Calculated values (PET-MAD-S 1.6, UPET) of the Poisson's ratio, longitudinal speed of sound, transverse speed of sound and mean nearest-neighbour distance for 10 crystals of three elements follow.

```
crystal,Poisson's ratio,longitudinal speed of sound (km/s),transverse speed of sound (km/s),mean nearest-neighbour distance (Å)
Sr4H3F5 (P-43m),0.26,5.19,2.96,2.51
ThRu3B2 (P6/mmm),0.28,5.75,3.17,2.36
Ni2SO (P4/mmm),0.36,6.12,2.90,2.19
GePb3Se4 (Pm-3m),0.29,3.35,1.83,3.04
Zr2AlSb3 (P-4m2),0.25,4.68,2.71,2.92
In2B3N5 (C2),0.29,7.60,4.17,1.61
HfNbC2 (P-6m2),0.26,6.21,3.52,2.27
Mg3Hg2Te5 (I-4m2),0.36,3.10,1.45,2.81
NaAgF2 (R-3m),0.41,3.72,1.42,2.33
NaMoS3 (cubic perovskite),0.40,5.99,2.47,2.57
```

Crystals with a higher longitudinal speed of sound mostly have a higher transverse speed of sound as well. The tendency fails for Ni2SO and ThRu3B2. Although Ni2SO has the higher longitudinal speed of sound (6.12 km/s against 5.75 km/s), its transverse speed of sound is lower (2.90 km/s against 3.17 km/s). The highest longitudinal speed of sound in the table belongs to In2B3N5 (7.60 km/s), the lowest to Mg3Hg2Te5 (3.10 km/s).